This table covers 9 crystals that contain erbium. For each crystal it gives the net spin moment per atom, formation energy, density and Fermi velocity. The values come from calculations with PBEsol, run in the unnamed code.

| crystal | net moment per atom (μB) | formation energy (eV/atom) | density (g/cm³) | mean Fermi velocity (×10⁵ m/s) |
|---|---|---|---|---|
| ErV (WC type) | 1.42 | 0.626 | 9.657 | 0.944 |
| ErNb (WC type) | 1.31 | 0.414 | 10.124 | 1.163 |
| ErTa (WC type) | 1.31 | 0.417 | 13.689 | 1.089 |
| ErHf (WC type) | 1.15 | 0.122 | 11.889 | 0.975 |
| ErSc (WC type) | 0.94 | 0.051 | 6.685 | 0.730 |
| ErZrC2 (R-3m) | 0.73 | −0.426 | 8.634 | 1.259 |
| ErNbC2 (R-3m) | 0.70 | −0.478 | 9.503 | 0.938 |
| ErVC2 (R-3m) | 0.69 | −0.270 | 9.048 | 0.993 |
| KErH2 (P-3m1) | 0.65 | −0.226 | 4.325 | 0.949 |

The table shows a tendency. The net spin moment per atom mostly grows with the density. Compare ErHf with ErV. The density is higher for ErHf (11.889 g/cm³ against 9.657 g/cm³). The net spin moment per atom is smaller for ErHf (1.15 μB against 1.42 μB). This runs against the tendency. ErNbC2 and ErSc form another exception. ErNbC2 has the higher density, at 9.503 g/cm³ against 6.685 g/cm³. Yet its net spin moment per atom is smaller, at 0.70 μB against 0.94 μB. In the series ErV 9.657 g/cm³, ErNb 10.124 g/cm³, ErTa 13.689 g/cm³, one element is replaced by the next one down its group. The density increases with each step. The highest density belongs to ErTa. The lowest density belongs to KErH2. In density, ErV and ErNbC2 hardly differ (9.657 g/cm³ and 9.503 g/cm³). In net spin moment per atom they differ clearly (1.42 μB and 0.70 μB).